For 6 crystals of three elements, the table lists density and mean nearest-neighbour distance. These are calculated values, obtained with PBE in Quantum ESPRESSO. Just to be clear, the mean atomic masses are not computed results but are simply derived from the formulae.

<table>
<tr><th>crystal</th><th>structure</th><th>mean atomic mass (u)</th><th>density (g/cm³)</th><th>mean nearest-neighbour distance (Å)</th></tr>
<tr><td>Zn2CdO3</td><td>Cm</td><td>49</td><td>5.87</td><td>2.030</td></tr>
<tr><td>HfWSi</td><td>Ima2</td><td>130</td><td>13.12</td><td>2.615</td></tr>
<tr><td>Y2Ge2O7</td><td>Fd-3m</td><td>40</td><td>5.76</td><td>1.998</td></tr>
<tr><td>Ba3CaCl8</td><td>Pm-3m</td><td>61</td><td>3.22</td><td>3.052</td></tr>
<tr><td>LaCo2B2</td><td>I4/mmm</td><td>56</td><td>6.96</td><td>2.205</td></tr>
<tr><td>AlRuW</td><td>P-62m</td><td>104</td><td>11.41</td><td>2.499</td></tr>
</table>

In most cases a larger mean nearest-neighbour distance goes with a higher mean atomic mass, although there are exceptions. Ba3CaCl8 has a larger mean nearest-neighbour distance than HfWSi (3.052 Å against 2.615 Å), but its mean atomic mass, 61 u, is lower than that of HfWSi, 130 u. The mean nearest-neighbour distance is largest for Ba3CaCl8, at 3.052 Å, and smallest for Y2Ge2O7, at 1.998 Å.